## Results for films with (001) faces: ionisation energy, band gap, surface energy and electron affinity

Below are the ionisation energy, band gap, surface energy and electron affinity of 8 films with (001) faces, all calculated with PBEsol using VASP 6.6.1.

| crystal | crystal structure | film | ionisation energy (eV) | band gap (eV) | surface energy (J/m²) | electron affinity (eV) |
|---|---|---|---|---|---|---|
| ZrO2(001) | rutile | 6.5 Å | 6.50 | 3.95 | 1.52 | 2.5 |
| Li2TiF6(001) | P4_2/mnm | 17.8 Å | 8.32 | 4.64 | 0.24 | 3.7 |
| HfO2(001) | Pbca | 15.1 Å | 7.24 | 3.31 | 1.85 | 3.9 |
| Na3SbS4(001) | I-43m | 10.7 Å | 6.20 | 2.02 | 0.27 | 4.2 |
| Pb3TeSe2(001) | Immm | 19.8 Å | 4.43 | 0.18 | 0.45 | 4.2 |
| AlGaInN3(001) | P2_1 | 14.7 Å | 6.15 | 1.61 | 2.02 | 4.5 |
| Sb3N5(001) | Cmcm | 10.4 Å | 5.80 | 0.27 | 1.68 | 5.5 |
| NaBiF6(001) | Fm-3m | 4.3 Å | 9.73 | 3.22 | 0.09 | 6.5 |

The band gap and the ionisation energy tend to move together in this set: crystals with a larger band gap usually have a higher ionisation energy. ZrO2(001) does not follow this: its band gap is larger than that of NaBiF6(001) (3.95 eV against 3.22 eV), yet its ionisation energy is lower (6.50 eV against 9.73 eV).